Results for niobium vacancies: maximum shift of a host atom and outward shift of the neighbours

Below are calculated values of the maximum shift of a host atom and outward shift of the neighbours for 13 niobium vacancies. The method is PBEsol, and the program is GPAW 26.7.0.

```
crystal  crystal structure                                      defect  max. shift of a host atom (Å)  mean outward shift of neighbours (Å)
Nb3Ga2              P4/mbm  Nb vacancy (6-fold site), cell of 29 atoms                           0.33                                 -0.20
TaNbTe8               P422                Nb vacancy, cell of 39 atoms                           0.34                                 -0.15
TaNbP2                Imm2                Nb vacancy, cell of 35 atoms                           0.08                                 -0.04
NbMoB4              P6/mmm                Nb vacancy, cell of 23 atoms                           0.04                                 -0.04
Nb3Ir                Pm-3n                Nb vacancy, cell of 31 atoms                           0.17                                 -0.03
Nb2SnC            P6_3/mmc                Nb vacancy, cell of 31 atoms                           0.10                                 -0.02
NbMoGe4             Pmc2_1                Nb vacancy, cell of 23 atoms                           0.30                                 -0.02
NbCu2          cubic Laves                Nb vacancy, cell of 23 atoms                           0.07                                 -0.01
Nb3Ge                Pm-3n                Nb vacancy, cell of 31 atoms                           0.20                                  0.00
Ta3NbC4             I4/mmm                Nb vacancy, cell of 31 atoms                           0.08                                  0.02
NbSi2               I4/mmm                Nb vacancy, cell of 26 atoms                           0.09                                  0.03
TaNb3C4              P-6m2  Nb vacancy (site 1 of 2), cell of 31 atoms                           0.10                                  0.05
YNbO4                 P2_1                Nb vacancy, cell of 23 atoms                           1.52                                  0.39
```

The data give no clear trend between the outward shift of the neighbours and the maximum shift of a host atom.